### Films that contain oxygen: band gap, ionisation energy and electron affinity

Here are 11 films that contain oxygen with their band gap, ionisation energy and electron affinity. The values come from r2SCAN+D4 calculations run in the unnamed plane-wave code.

\begin{tabular}{lrrrrr}
\hline
crystal & crystal structure & film & band gap (eV) & ionisation energy (eV) & electron affinity (eV) \\
\hline
LaAlO3(11-20) & R-3c & 10.7 Å & 4.3 & 6.4 & 2.2 \\
Li3Al2GaO6(010) & C2/m & 12.8 Å & 4.2 & 6.2 & 2.1 \\
Sr3Al2O6(101) & I4/mmm & 3.7 Å & 3.2 & 5.1 & 1.8 \\
Al2Ga2SiO8(001) & C2/m & 7.5 Å & 2.3 & 6.9 & 4.6 \\
Th2CeO6(001) & Immm & 11.7 Å & 2.0 & 4.7 & 2.7 \\
LaBiTeO2(100) & I4mm & 4.0 Å & 1.9 & 4.6 & 2.7 \\
In2O3(0001) & R-3c & 4.8 Å & 1.7 & 5.6 & 4.0 \\
KAg2AsO4(100) & I-42m & 5.9 Å & 1.3 & 5.6 & 4.2 \\
GaCuO2(11-20) & R-3m & 8.9 Å & 1.0 & 4.7 & 3.7 \\
Ba2Sr2P2O(100) & I4/mmm & 9.6 Å & 0.9 & 2.2 & 1.3 \\
LaCuO2(10-10) & R-3m & 6.7 Å & 0.4 & 3.8 & 3.5 \\
\hline
\end{tabular}

Crystals with a higher ionisation energy mostly have a larger band gap as well, though not in every case. Compare KAg2AsO4(100) and Th2CeO6(001): KAg2AsO4(100) has an ionisation energy of 5.6 eV and Th2CeO6(001) one of 4.7 eV, so KAg2AsO4(100) has the higher ionisation energy. Its band gap is smaller, though: 1.3 eV for KAg2AsO4(100), 2.0 eV for Th2CeO6(001). The 4 crystals that contain aluminium have a mean band gap of 3.5 eV, the others one of 1.3 eV.